PBE calculations in the unnamed code gave the volume per atom, elastic constant C13 and Poisson's ratio listed here for 13 crystals that contain silver.

| crystal | structure | volume per atom (Å³) | C13 (GPa) | Poisson's ratio |
|---|---|---|---|---|
| TaNbAg2O6 | P4/m | 12.5 | 90 | 0.29 |
| LaTi2AgO6 | P4/mmm | 12.0 | 134 | 0.31 |
| TiAg2MoO6 | P4/mmm | 12.0 | 101 | 0.31 |
| LiAgO | I4/mmm | 13.7 | 39 | 0.34 |
| InAgO2 | R-3m | 15.3 | 74 | 0.37 |
| TaAgS3 | R3c | 20.7 | 47 | 0.38 |
| Ag3SI | R3 | 24.1 | 32 | 0.39 |
| Ag2Cl | CdI2 type | 20.0 | 50 | 0.39 |
| Ag2F | CdI2 type | 15.5 | 70 | 0.40 |
| LiAgS | I4/mmm | 23.1 | 16 | 0.41 |
| CuAgSn | I4/mmm | 19.0 | 63 | 0.41 |
| AgReO4 | I4_1/a | 15.1 | 32 | 0.42 |
| AgHF2 | R-3m | 15.0 | 35 | 0.44 |

The highest Poisson's ratio was found for AgHF2, at 0.44. The lowest Poisson's ratio was that of TaNbAg2O6, at 0.29. Where the elastic constant C13 was higher, the Poisson's ratio was mostly lower. The comparison of Ag2F with LiAgO ran the other way. With 70 GPa against 39 GPa, Ag2F had the higher elastic constant C13, yet its Poisson's ratio of 0.40 was higher than the 0.34 of LiAgO. The 6 crystals that contain oxygen had a mean Poisson's ratio of 0.34, the others one of 0.40.

Measured volumes are usually slightly smaller than those from PBE, so the calculated densities are slightly too low.